Values of net spin moment per atom and degree of spin polarisation near the Fermi level were computed with AM05 in SIESTA for 13 crystals that contain cobalt. They are listed below.

```
crystal    structure  net moment per atom (μB)  degree of spin polarisation (%)
Fe4Co3Pd      P4/mmm                     2.054                            58.13
MnCo2Si      Heusler                     1.248                            88.13
Co3Cu2          C2/m                     0.939                            68.41
CoMo       CsCl type                     0.924                            30.77
CoAu            R-3m                     0.877                            77.73
CoNiCu            C2                     0.719                            72.71
GaCo3N         Pm-3m                     0.439                            18.39
Co3Si2         P-6m2                     0.172                            20.88
CaCoNiAs2      I-4m2                     0.171                            33.01
CaCoNiSb2      I-4m2                     0.124                            27.54
Co3Pb2S2        R-3m                     0.115                            29.58
CaCoNiP2       I-4m2                     0.108                            22.24
CoRu            P2/m                     0.103                             1.43
```

Of all crystals in the table, MnCo2Si has the highest degree of spin polarisation near the Fermi level, at 88.13 %. CoRu has the lowest, at 1.43 %. For most crystals in the table, a larger net spin moment per atom corresponds to a higher degree of spin polarisation near the Fermi level. The trend is broken by GaCo3N and Co3Pb2S2. With 0.439 μB, GaCo3N has a larger net spin moment per atom than Co3Pb2S2 with 0.115 μB, but the degree of spin polarisation near the Fermi level of GaCo3N (18.39 %) is lower than that of Co3Pb2S2 (29.58 %). In the series CaCoNiP2 22.24 %, CaCoNiAs2 33.01 %, CaCoNiSb2 27.54 %, one element is replaced by the next one down its group, but the degree of spin polarisation near the Fermi level does not change in one direction throughout. The net spin moment per atom of Co3Cu2 is 0.939 μB and that of CoMo is 0.924 μB, almost equal. Their degrees of spin polarisation near the Fermi level differ clearly, 68.41 % against 30.77 %.